PET-MAD-S 1.6+D3(BJ) calculations in UPET 0.3.1 gave the surface energy and mean nearest-neighbour distance listed here for 12 films that contain aluminium.

| crystal | crystal structure | film | surface energy (J/m²) | mean nearest-neighbour distance (Å) |
|---|---|---|---|---|
| Al2GaIn2Sb5(100) | Imm2 | 6.8 Å | 0.7 | 2.68 |
| AlGa2InSb4(11-20) | P3m1 | 6.6 Å | 0.6 | 2.65 |
| Al2InSb3(11-20) | P3m1 | 4.5 Å | 0.6 | 2.65 |
| AlCuTe2(11-20) | P3m1 | 8.5 Å | 0.4 | 2.56 |
| AlGa4As5(11-20) | R3m | 8.0 Å | 0.9 | 2.43 |
| Al2InBP4(11-20) | P3m1 | 3.8 Å | 0.6 | 2.16 |
| Sc3AlInN5(010) | Cm | 8.9 Å | 1.5 | 2.12 |
| MgAl2C2(10-11) | P-3m1 | 7.9 Å | 1.8 | 2.07 |
| AlInO3(10-10) | P6_3/mmc | 11.3 Å | 1.4 | 1.91 |
| NbAlO4(100) | C2/m | 11.7 Å | 1.7 | 1.86 |
| Al4N3F3(100) | C2 | 12.2 Å | 2.2 | 1.84 |
| AlGaO3(100) | C2/m | 10.4 Å | 1.2 | 1.83 |

Al4N3F3(100) has the highest surface energy in the table, 2.2 J/m², and AlCuTe2(11-20) the lowest, 0.4 J/m². The surface energy mostly falls as the mean nearest-neighbour distance rises: a larger mean nearest-neighbour distance tends to come with a lower surface energy. The trend fails for MgAl2C2(10-11) against AlGaO3(100). With the larger mean nearest-neighbour distance (2.07 Å against 1.83 Å), MgAl2C2(10-11) has the higher surface energy (1.8 J/m² against 1.2 J/m²). Al2GaIn2Sb5(100) and AlCuTe2(11-20) form one more exception, as Al2GaIn2Sb5(100) has the larger mean nearest-neighbour distance of the two (2.68 Å and 2.56 Å) but a higher surface energy (0.7 J/m² and 0.4 J/m²). Al4N3F3(100) and AlGaO3(100) almost match in mean nearest-neighbour distance (1.84 Å against 1.83 Å). Their surface energies, 2.2 J/m² and 1.2 J/m², do not.